This table lists the formation energy and mean nearest-neighbour distance of 16 crystals that contain carbon, calculated with r2SCAN in GPAW 26.7.0.

```
crystal          formation energy (eV/atom)  mean nearest-neighbour distance (Å)
GeC (rock salt)                      1.2329                                 2.17
GeSn5C4 (Imm2)                       0.6944                                 2.23
WSiC2 (P-4m2)                        0.4176                                 1.95
Si6GeSn2C3 (Cm)                      0.3652                                 2.08
Si2Ge2SnC (Cm)                       0.2976                                 2.14
Al2PbC2 (P-3m1)                      0.2923                                 2.21
ZnBC (P-6m2)                         0.2674                                 1.92
CaAs2C (R-3m)                        0.1187                                 2.08
Si2GeC2 (Cm)                         0.1039                                 1.95
CaC2 (rutile)                       -0.1564                                 1.66
TiAlMoC (P-3m1)                     -0.5399                                 2.27
Ti2WMoCN (Imm2)                     -0.6587                                 2.04
TaNbC (P3m1)                        -0.6812                                 2.19
Hf2SiC (Pmmn)                       -0.7276                                 2.35
HfTiC (R3m)                         -0.7461                                 2.17
SrCN2 (R-3m)                        -1.0004                                 1.58
```

The formation energy ranges from -1.0004 eV/atom for SrCN2 to 1.2329 eV/atom for GeC. The values of the mean nearest-neighbour distance and of the formation energy appear unrelated across these crystals.

GeC and Si2Ge2SnC differ little in the mean nearest-neighbour distance, at 2.17 Å and 2.14 Å, but their formation energy, 1.2329 eV/atom and 0.2976 eV/atom, is distinctly different. The 5 crystals that contain germanium have a mean formation energy of 0.5388 eV/atom, compared with -0.3104 eV/atom for the others.